The table lists the elastic constant C44, bulk modulus and minimum optical phonon frequency of 7 crystals of three elements, calculated with MACE-MPA-0 in MACE.

```
crystal	structure	C44 (GPa)	bulk modulus (GPa)	min. optical phonon at Γ (cm⁻¹)
LuNbC2	R-3m	149.2	220.04	126
ZrCoP	half-Heusler	56.7	191.93	245
TiFePd6	P4/mmm	100.8	174.69	97
Ga3Sb2As	I-4m2	38.1	50.56	56
Co3IrSi4	R3	116.5	251.46	123
AlCu2W	Heusler	95.3	199.39	162
Zn3PbTe4	Pm-3m	17.1	43.63	-60
```

Co3IrSi4 had the highest bulk modulus, 251.46 GPa, and Zn3PbTe4 the lowest, 43.63 GPa. Crystals with a higher bulk modulus mostly had a higher elastic constant C44 as well. One exception was ZrCoP: its bulk modulus was higher than that of TiFePd6 (191.93 GPa against 174.69 GPa), yet its elastic constant C44 was lower (56.7 GPa against 100.8 GPa). Where the table showed a negative phonon frequency, this stood for an imaginary frequency, and the structure was therefore not stable in this form.